In this section I turn to 8 germanium-doped crystals that contain tellurium. Their distance to the site's neighbours, substitution energy and change in volume per atom, as listed below, come from calculations with PBE+D3(BJ) that I carried out in VASP.

```
crystal      crystal structure                                                                 defect  mean distance to neighbours (Å)  substitution energy (eV)  change in volume (%)
Al3Tl3TeSe5                 Cm                                             Ge-doped, cell of 36 atoms                            2.710                       1.3                  0.25
GaTe                  P6_3/mmc                                             Ge-doped, cell of 32 atoms                            2.691                       1.0                  0.09
Al4Te2SeS                 P3m1                                             Ge-doped, cell of 32 atoms                            2.542                       1.5                 −0.22
Al4TeSe2S                 P3m1  Ge-doped, +0.75% biaxial strain in the (0001) plane, cell of 32 atoms                            2.548                       1.6                 −0.29
Sb2TeSe2                  R-3m     Ge-doped, +3% biaxial strain in the (0001) plane, cell of 35 atoms                            2.993                       0.4                 −0.67
BiSbTe3                    R3m                                             Ge-doped, cell of 35 atoms                            3.062                       0.3                 −0.75
Bi2Sb2Te3S3                R3m                                             Ge-doped, cell of 30 atoms                            2.830                       0.8                 −1.72
Sb4Te3Se3                  P-1                                             Ge-doped, cell of 30 atoms                            2.919                       0.1                 −2.10
```

I find that substitution energy and distance to the site's neighbours tend to move in opposite directions: where the substitution energy is higher, the distance to the site's neighbours is usually smaller. A counterexample: Ge-doped Al3Tl3TeSe5 (substitution energy 1.3 eV, distance to the site's neighbours 2.710 Å) and Ge-doped GaTe (substitution energy 1.0 eV, distance to the site's neighbours 2.691 Å). The substitution energy of Ge-doped Al3Tl3TeSe5 is higher, yet its distance to the site's neighbours is larger. The defects are neutral, and their energies are for atoms exchanged with the pure elements.